The following table summarises calculated maximum gap near the Fermi level, maximum shift of a host atom and defect formation energy for 6 point defects in crystals that contain arsenic, obtained with PBEsol in VASP.

```
crystal     crystal structure                                                                    defect  max. gap near the Fermi level (eV)  max. shift of a host atom (Å)  defect formation energy (eV)
Ga2AsP                    R3m                                          P interstitial, cell of 33 atoms                               0.465                           0.92                          3.49
BiAsO4                 I4_1/a                                         Cu interstitial, cell of 25 atoms                               0.536                           0.45                          3.46
Al2AsP                    R3m                                         As interstitial, cell of 29 atoms                               0.615                           1.08                          3.16
Al4Sb3As                P-43m                                       Sb-on-As antisite, cell of 32 atoms                               0.891                           0.16                          0.46
AlGa5As4P2                 Pm                          P-on-As antisite (site 3 of 4), cell of 24 atoms                               0.972                           0.07                         -0.20
RbMg2AsSe               I-4m2  Rb interstitial, −1% biaxial strain in the (001) plane, cell of 26 atoms                               0.493                           1.43                         -0.31
```

The two ends of the range in maximum shift of a host atom are marked by the Rb interstitial in RbMg2AsSe, with 1.43 Å, and by the P-on-As antisite in AlGa5As4P2, with 0.07 Å. In these crystals, a larger maximum shift of a host atom generally goes along with a smaller maximum gap near the Fermi level. The trend does not hold for every pair. For the As interstitial in Al2AsP the maximum shift of a host atom is 1.08 Å, larger than the 0.92 Å of the P interstitial in Ga2AsP, but the maximum gap near the Fermi level of the As interstitial in Al2AsP is 0.615 eV, which is larger than the 0.465 eV found for the P interstitial in Ga2AsP.